# The density of states near the Fermi level and work function of films with (001) faces that contain nickel

The table lists the density of states near the Fermi level and work function of 8 films with (001) faces that contain nickel. All values were calculated with r2SCAN in the unnamed plane-wave code. All structures had first been relaxed with PBEsol.

```json
[
  {"crystal": "CoNiRh2(001)", "crystal structure": "–", "film": "8 Å, Ni at the surface", "DOS within 0.2 eV of the Fermi level (states/eV per atom)": 1.099, "work function (eV)": 4.676},
  {"crystal": "YNi(001)", "crystal structure": "Pnma", "film": "10.8 Å", "DOS within 0.2 eV of the Fermi level (states/eV per atom)": 0.560, "work function (eV)": 3.127},
  {"crystal": "CoNiSi2(001)", "crystal structure": "P2_1", "film": "8.8 Å", "DOS within 0.2 eV of the Fermi level (states/eV per atom)": 0.471, "work function (eV)": 4.747},
  {"crystal": "Ni3IrSi4(001)", "crystal structure": "–", "film": "9 Å, Ir at the surface", "DOS within 0.2 eV of the Fermi level (states/eV per atom)": 0.407, "work function (eV)": 4.897},
  {"crystal": "AlNi4Ge3(001)", "crystal structure": "–", "film": "12 Å, Al at the surface", "DOS within 0.2 eV of the Fermi level (states/eV per atom)": 0.297, "work function (eV)": 3.955},
  {"crystal": "NiSi(001)", "crystal structure": "–", "film": "9 Å, Ni at the surface", "DOS within 0.2 eV of the Fermi level (states/eV per atom)": 0.282, "work function (eV)": 4.802},
  {"crystal": "CoNiSi4(001)", "crystal structure": "C2/m", "film": "19.3 Å", "DOS within 0.2 eV of the Fermi level (states/eV per atom)": 0.269, "work function (eV)": 5.117},
  {"crystal": "NiB(001)", "crystal structure": "Cmcm", "film": "10.4 Å", "DOS within 0.2 eV of the Fermi level (states/eV per atom)": 0.257, "work function (eV)": 5.257}
]
```

The density of states near the Fermi level ranges from 0.257 states/eV per atom for NiB(001) to 1.099 states/eV per atom for CoNiRh2(001). The table shows an inverse link. A higher density of states near the Fermi level mostly comes with a smaller work function.

The tendency fails for CoNiSi2(001) and AlNi4Ge3(001). Of the two, CoNiSi2(001) has the higher density of states near the Fermi level, with 0.471 states/eV per atom against 0.297 states/eV per atom. But the work function of CoNiSi2(001) is larger: 4.747 eV against 3.955 eV. The mean density of states near the Fermi level is 0.613 states/eV per atom for the 3 crystals that contain cobalt. It is 0.361 states/eV per atom for the remaining crystals.